# Crystals of three elements: net spin moment per atom and degree of spin polarisation near the Fermi level

Below are 6 crystals of three elements. For each one the table gives the net spin moment per atom and degree of spin polarisation near the Fermi level, as calculated with PBEsol in SIESTA. Before these calculations, the crystal structures were relaxed with PBE.

| crystal | net moment per atom (μB) | degree of spin polarisation (%) |
|---|---|---|
| FeCoPd2 (P4/mmm) | 1.40 | 74 |
| FeCoNi2 (P4/mmm) | 1.42 | 65 |
| Mn3Cu3Sn2 (P-6m2) | 1.02 | 51 |
| Fe2NiSn (Ama2) | 1.26 | 33 |
| Mn2NiSn (Ama2) | 1.22 | 6 |
| Fe3Cu3Sn2 (P-6m2) | 0.90 | 2 |

The highest degree of spin polarisation near the Fermi level in the table belongs to FeCoPd2 (74 %). The lowest degree of spin polarisation near the Fermi level belongs to Fe3Cu3Sn2 (2 %). Crystals with a larger net spin moment per atom tend to have a higher degree of spin polarisation near the Fermi level as well, though there are exceptions. Counterexample: FeCoNi2, net spin moment per atom 1.42 μB, degree of spin polarisation near the Fermi level 65 %, against FeCoPd2, net spin moment per atom 1.40 μB, degree of spin polarisation near the Fermi level 74 %. The net spin moment per atom is larger for FeCoNi2, the degree of spin polarisation near the Fermi level lower.